Calculated values of the surface energy, band gap and electron affinity are given below for 7 films with (10-10) faces that contain tellurium. They were obtained with PBE, using Quantum ESPRESSO.

```
crystal	crystal structure	film	surface energy (J/m²)	band gap (eV)	electron affinity (eV)
CdSn2Te3(10-10)	P-3m1	15.5 Å	0.2	0.370	4.223
Pb3Te2S(10-10)	P-3m1	15.6 Å	0.3	0.554	3.993
HgTe(10-10)	P3_121	9.6 Å	0.3	0.588	4.190
CdTe(10-10)	wurtzite	8.1 Å	0.2	1.359	3.970
Cd6Te5Se(10-10)	P31m	6.9 Å	0.2	1.663	3.869
Mg3Cd3Te2SeS3(10-10)	P31m	13.0 Å	0.2	1.759	4.171
MgTe(10-10)	wurtzite	8.0 Å	0.3	2.491	3.339
```

The values of the electron affinity extend from 3.339 eV, obtained for MgTe(10-10), up to 4.223 eV, obtained for CdSn2Te3(10-10). In general, a larger band gap is accompanied by a smaller electron affinity, although the relation is not strict. The tendency does not hold for Mg3Cd3Te2SeS3(10-10) and CdTe(10-10). Here Mg3Cd3Te2SeS3(10-10) has the larger band gap (1.759 eV, against 1.359 eV for CdTe(10-10)), but its electron affinity, 4.171 eV, is larger than the 3.970 eV found for CdTe(10-10).